### Density and band gap of crystals of space group P-3m1

Here we turn to 7 crystals of space group P-3m1. Their density and band gap, as calculated with PBE+D3 in SIESTA, are listed in the table that follows. We should add that the mean atomic mass does not come from the calculations, since it is fixed by the chemical formula alone.

```
crystal   density (g/cm³)  band gap (eV)  mean atomic mass (u)
Lu2O3               10.27          3.756                    80
MgH2O2               2.46          4.509                    12
CaZn2P2              4.11          0.926                    47
Li2SnN2              5.14          1.738                    32
CaCd2As2             5.82          0.396                    83
Mg2SiO4              3.12          4.597                    20
BaMg2Sb2             4.43          1.089                    86
```

Of the crystals in the table, Mg2SiO4 has the largest band gap, 4.597 eV, and CaCd2As2 the smallest, 0.396 eV. On the whole, crystals with a higher mean atomic mass tend to have a smaller band gap, although the trend is not without exceptions. The tendency does not hold for Lu2O3 and CaZn2P2. With a higher mean atomic mass (80 u against 47 u), Lu2O3 still has a larger band gap (3.756 eV against 0.926 eV). Averaging over the 3 crystals that contain oxygen, we obtain a band gap of 4.287 eV, whereas the rest of the table gives 1.037 eV.

We should keep in mind that PBE+D3 tends to give band gaps smaller than those found by measurement.